# Results for crystals of space group I4/m: elastic constant C11, elastic constant C12 and Young's modulus

Here I collect 14 crystals of space group I4/m together with their elastic constant C11, elastic constant C12 and Young's modulus. All values come from my own r2SCAN calculations in the unnamed plane-wave code.

```
crystal,C11 (GPa),C12 (GPa),Young's modulus (GPa)
Sn4S5,89.5,27.11,58
Zr5Se4,114.8,67.08,91
Ti5Se4,131.8,88.91,115
Hf5Se4,135.2,61.35,129
TaAg4,171.0,110.42,98
Nb5Se4,172.5,116.23,143
ThIn4C4,209.6,103.86,134
Au4W,229.0,173.76,89
CrPt4,327.9,181.46,193
ThAl4C4,331.0,92.27,279
Co4W,367.5,184.29,275
TaPt4,388.3,203.77,259
YSc4N5,400.8,98.36,368
Zr4HfO10,512.6,162.65,306
```

As a rough rule, the higher the Young's modulus, the higher the elastic constant C11, with some exceptions. Not every pair fits. For Hf5Se4 and Au4W the Young's modulus is 129 GPa and 89 GPa, the elastic constant C11 135.2 GPa and 229.0 GPa, so Hf5Se4 has the lower elastic constant C11 in spite of its higher Young's modulus.